Calculated bulk modulus, Poisson's ratio and mean nearest-neighbour distance for crystals of space group Pm-3m that contain tellurium

We calculated the bulk modulus, Poisson's ratio and mean nearest-neighbour distance of 8 crystals of space group Pm-3m that contain tellurium with PET-OMAD-S, using UPET 0.3.1, and the results are collected in the table.

| crystal | bulk modulus (GPa) | Poisson's ratio | mean nearest-neighbour distance (Å) |
|---|---|---|---|
| Mg4TeS3 | 65 | 0.23 | 2.70 |
| Sr3PbTe4 | 35 | 0.26 | 3.28 |
| BaSr3Te4 | 34 | 0.26 | 3.35 |
| Ba3SrTe4 | 32 | 0.28 | 3.44 |
| Sn3PbTe4 | 42 | 0.28 | 3.16 |
| Pb4TeS3 | 50 | 0.30 | 3.04 |
| LaPb3Te4 | 46 | 0.36 | 3.23 |
| La3PbTe4 | 63 | 0.40 | 3.20 |

As a rule, though not a strict one, the crystals with a larger mean nearest-neighbour distance are those with a lower bulk modulus. The tendency does not always hold. For LaPb3Te4 the mean nearest-neighbour distance is 3.23 Å, for Sn3PbTe4 it is 3.16 Å. The bulk modulus of LaPb3Te4 is 46 GPa, which is higher than the 42 GPa of Sn3PbTe4.

Of all the crystals listed, Mg4TeS3 has the highest bulk modulus (65 GPa) and Ba3SrTe4 the lowest (32 GPa). Among the crystals, 3 contain strontium. Their mean bulk modulus is 34 GPa, whereas that of the others is 53 GPa.